Calculated data: density and volume per atom of 12 crystals of two elements. Method: r2SCAN+SOC. Program: VASP 6.6.1. Mean atomic mass comes from the formula alone, not from the calculations.

| crystal | density (g/cm³) | volume per atom (Å³) | mean atomic mass (u) |
|---|---|---|---|
| ZrO2 (P4_2/nmc) | 6.037 | 11.30 | 41.07 |
| GaN (zinc blende) | 6.075 | 11.44 | 41.87 |
| SnO (P4/nmm) | 6.294 | 17.77 | 67.35 |
| GaAs (zinc blende) | 5.281 | 22.74 | 72.32 |
| SnSe2 (CdI2 type) | 5.512 | 27.78 | 92.22 |
| CdSe (zinc blende) | 5.487 | 28.96 | 95.69 |
| SnTe (rock salt) | 6.323 | 32.34 | 123.16 |
| NaI (rock salt) | 3.681 | 33.81 | 74.95 |
| PbTe (rock salt) | 7.966 | 34.90 | 167.40 |
| CdTe (zinc blende) | 5.648 | 35.28 | 120.00 |
| CsCl (CsCl type) | 3.940 | 35.48 | 84.18 |
| CsBr (CsCl type) | 4.376 | 40.38 | 106.41 |

CsBr has the largest volume per atom in the table, 40.38 Å³. ZrO2 has the smallest volume per atom, 11.30 Å³. Volume per atom and mean atomic mass tend to rise together. Where the volume per atom is larger, the mean atomic mass is mostly higher. Compare CsCl with SnTe. CsCl has the larger volume per atom (35.48 Å³ against 32.34 Å³), but its mean atomic mass is lower (84.18 u against 123.16 u). The volume per atom is almost equal for PbTe (34.90 Å³) and CsCl (35.48 Å³). The mean atomic mass is not: 167.40 u against 84.18 u.